**Crystals of space group P-62m that contain nitrogen: lattice parameters a**

Below you will find 7 crystals of space group P-62m that contain nitrogen, together with their lattice parameters a. These numbers were calculated using Quantum ESPRESSO 7.5 and PBEsol. The mean atomic mass is fixed by the formula alone, so it does not depend on the calculations.

```
crystal,a (Å),mean atomic mass (u)
WN,5.062,98.92
TaN,5.174,97.48
HfTa5N6,5.201,97.27
Hf3WMo2N6,5.138,82.94
RuN,5.195,57.54
NbN,5.194,53.46
VN,4.856,32.47
```

There is no clear link between the lattice parameter a and the mean atomic mass among these crystals. For VN 4.856 Å, NbN 5.194 Å, TaN 5.174 Å, where a single element moves down its group, the lattice parameter a does not rise or fall consistently. The lattice parameter a ranges from 4.856 Å for VN up to 5.201 Å for HfTa5N6.